### Data set of crystals of four elements: band gap and formation energy

This table lists the band gap and formation energy of 12 crystals of four elements. All values were calculated with LAK in VASP.

| crystal | structure | band gap (eV) | formation energy (eV/atom) |
|---|---|---|---|
| ZrTa2SiC4 | P3m1 | 0.000 | -0.104 |
| Al2GaB3Sb6 | P3m1 | 0.000 | 0.248 |
| AlGa3Bi2P2 | Amm2 | 0.000 | -0.172 |
| TiW2MoSi5 | Cm | 0.000 | -0.213 |
| Ga4Sb2AsP | P-42m | 0.415 | -0.347 |
| AlGaIn4N6 | P3 | 1.000 | -0.458 |
| La2LuAlO6 | P4/mmm | 1.791 | -3.507 |
| AlBPN | P3m1 | 2.016 | -0.858 |
| Ba2NaReO6 | Fm-3m | 2.241 | -2.569 |
| ScAlInN3 | P3m1 | 2.311 | -1.013 |
| LaAl2BiO6 | P4/mmm | 3.556 | -2.951 |
| Ca2TiSnO6 | Fm-3m | 3.705 | -2.918 |

On average, the band gap is 2.823 eV for the 4 crystals that contain oxygen, and 0.718 eV for the rest. As a rule, the formation energy is lower where the band gap is larger. This is a tendency, not a strict law. ScAlInN3 and La2LuAlO6 are an example where the tendency fails: the band gap of ScAlInN3 is larger (2.311 eV against 1.791 eV), and still its formation energy, -1.013 eV/atom, is higher than the -3.507 eV/atom found for La2LuAlO6.